Films with (11-20) faces, surface energy and maximum atomic spin moment

The 6 films with (11-20) faces in the table are listed with their surface energy and maximum atomic spin moment. These were obtained from calculations with PBE in VASP 6.6.1.

```
crystal,crystal structure,film,surface energy (J/m²),max. spin moment of an atom (μB)
Co4Ni2Rh(11-20),R3m,6.4 Å,2.201,1.96
CoPt(11-20),R-3m,5.4 Å,1.948,2.02
MgNiO2(11-20),R-3m,9.0 Å,1.853,1.55
CoPd(11-20),R-3m,8.0 Å,1.654,2.05
LiMnS2(11-20),R-3m,7.0 Å,0.499,3.98
CrCuAsBr(11-20),R3m,3.7 Å,0.072,3.19
```

Highest value of surface energy: Co4Ni2Rh(11-20), 2.201 J/m². Lowest value: CrCuAsBr(11-20), 0.072 J/m². A larger maximum atomic spin moment generally goes with a lower surface energy. Compare Co4Ni2Rh(11-20) with MgNiO2(11-20): the maximum atomic spin moment is 1.96 μB and 1.55 μB, so Co4Ni2Rh(11-20) has the larger maximum atomic spin moment. The surface energy of Co4Ni2Rh(11-20) (2.201 J/m²) is nevertheless higher than that of MgNiO2(11-20) (1.853 J/m²).